**Ionisation energy, electron affinity and band gap of films that contain magnesium**

I ran 9 films that contain magnesium through GPAW 26.7.0 at the PBE level. The table gives their ionisation energy, electron affinity and band gap. Before these runs, the structures were relaxed with a different method, PBEsol.

| crystal | crystal structure | film | ionisation energy (eV) | electron affinity (eV) | band gap (eV) |
|---|---|---|---|---|---|
| CaMgC2N4(010) | C2/m | 8.6 Å | 4.6 | 1.6 | 3.1 |
| Mg2OsH6(111) | Fm-3m | 15.3 Å | 5.2 | 1.8 | 3.3 |
| MgNb2O5(001) | Cmcm | 4.9 Å | 5.2 | 4.0 | 1.2 |
| MgHgTeSe(11-20) | P3m1 | 8.9 Å | 5.7 | 4.3 | 1.4 |
| MgCd3Se2S2(010) | Cm | 4.2 Å | 6.0 | 3.5 | 2.5 |
| MgCdSe2(110) | I-42d | 8.5 Å | 6.1 | 4.0 | 2.1 |
| Mg2SnO4(010) | Pbam | 9.8 Å | 6.8 | 3.8 | 3.0 |
| MgSnO3(11-20) | R-3 | 10.6 Å | 6.8 | 5.5 | 1.3 |
| Mg2Pt3O8(0001) | R-3m | 9.7 Å | 7.3 | 5.5 | 1.8 |

There is a rough inverse trend. A larger electron affinity mostly comes with a smaller band gap. The trend breaks for Mg2Pt3O8(0001) and MgNb2O5(001). Their electron affinities are 5.5 eV and 4.0 eV, their band gaps 1.8 eV and 1.2 eV. So Mg2Pt3O8(0001) has the larger electron affinity but a larger band gap. Mg2OsH6(111) has the largest band gap, at 3.3 eV. MgNb2O5(001) has the smallest, at 1.2 eV.